# Results for crystals of space group P2/m that contain arsenic: density, mean nearest-neighbour distance and lattice parameter b

The values in this table were calculated, not taken from elsewhere: density, mean nearest-neighbour distance and lattice parameter b for 13 crystals of space group P2/m that contain arsenic, from r2SCAN runs in VASP 6.6.1.

| crystal | density (g/cm³) | mean nearest-neighbour distance (Å) | b (Å) |
|---|---|---|---|
| In3SbAs2 | 6.86 | 2.863 | 4.1277 |
| NaLiSn4As4 | 5.36 | 2.740 | 3.9960 |
| Y2Sc2AlInAs6 | 5.36 | 2.782 | 3.9794 |
| ZrPtAs2Cl2 | 6.27 | 2.488 | 3.9514 |
| Ga3SbAs2 | 6.48 | 2.686 | 3.8636 |
| Y4AsClO4 | 5.12 | 2.379 | 3.8395 |
| Al3InAs4 | 5.28 | 2.626 | 3.7998 |
| Al3SbAs2 | 4.87 | 2.667 | 3.7936 |
| ScAg2AsS4 | 5.02 | 2.629 | 3.7447 |
| TaNbAs4 | 8.75 | 2.605 | 3.4190 |
| TaMoAs4 | 9.09 | 2.577 | 3.3800 |
| NbMoAs4 | 7.69 | 2.581 | 3.3754 |
| CoAsS | 6.17 | 2.259 | 3.3439 |

There was a general tendency for a larger mean nearest-neighbour distance to go with a larger lattice parameter b. One exception was ScAg2AsS4: its mean nearest-neighbour distance was larger than that of ZrPtAs2Cl2 (2.629 Å against 2.488 Å), yet its lattice parameter b was smaller (3.7447 Å against 3.9514 Å). I found a further exception in TaNbAs4 compared with Y4AsClO4. The mean nearest-neighbour distance of TaNbAs4 was larger (2.605 Å vs. 2.379 Å), but the lattice parameter b of TaNbAs4 was smaller (3.4190 Å vs. 3.8395 Å). With only one element replaced by the next one down its group, the lattice parameter b went up each time (Al3SbAs2 3.7936 Å, Ga3SbAs2 3.8636 Å, In3SbAs2 4.1277 Å). For the 3 crystals that contain indium, the lattice parameter b averaged 3.9690 Å, compared with 3.6707 Å for the remaining ones. In terms of lattice parameter b, In3SbAs2 was at the top with 4.1277 Å and CoAsS at the bottom with 3.3439 Å.